## Minimum direct gap and electron affinity across a set of films that contain selenium

The 12 films that contain selenium in the following table are characterised by their minimum direct gap and electron affinity, each value being the result of a calculation with LDA in PySCF 2.15.1. The crystal structures used here had been relaxed beforehand with PBEsol.

```
crystal,crystal structure,film,minimum direct gap (eV),electron affinity (eV)
Hg5Se4S(11-20),R3m,6.5 Å,0.7,4.838
Ge3Se2O4(101),–,"7 Å, Se at the surface",0.8,4.793
HgSe(11-20),wurtzite,8.7 Å,0.8,4.750
Ge2SeS(010),Cm,5.8 Å,0.8,4.554
In2SeS(100),Pmn2_1,4.0 Å,1.3,4.552
Sn3Se2S(10-10),P-3m1,14.4 Å,0.2,4.518
CdSe(110),zinc blende,6.5 Å,1.4,4.305
Cd2SeS(11-20),P3m1,6.3 Å,1.8,4.246
ZnSe(10-10),wurtzite,10.3 Å,1.6,4.062
GePbSeS(100),Pmn2_1,4.1 Å,1.3,4.043
SnPbSeS(11-20),R3m,4.2 Å,1.4,3.728
Pb2SeS(100),Pmn2_1,4.3 Å,1.6,3.601
```

A tendency can be seen between the two properties, in that a larger electron affinity usually comes with a smaller minimum direct gap. A departure from this tendency is seen for Ge3Se2O4(101) and Sn3Se2S(10-10). Of the two, Ge3Se2O4(101) has the larger electron affinity, 4.793 eV compared with 4.518 eV, whereas its minimum direct gap, 0.8 eV, is larger than the 0.2 eV of Sn3Se2S(10-10). The tendency is broken as well by Cd2SeS(11-20) and SnPbSeS(11-20). Of the two, Cd2SeS(11-20) has the larger electron affinity (4.246 eV against 3.728 eV), whereas its minimum direct gap is larger: 1.8 eV for Cd2SeS(11-20) and 1.4 eV for SnPbSeS(11-20). The largest electron affinity in the table belongs to Hg5Se4S(11-20) and the smallest to Pb2SeS(100), the two values being 4.838 eV and 3.601 eV.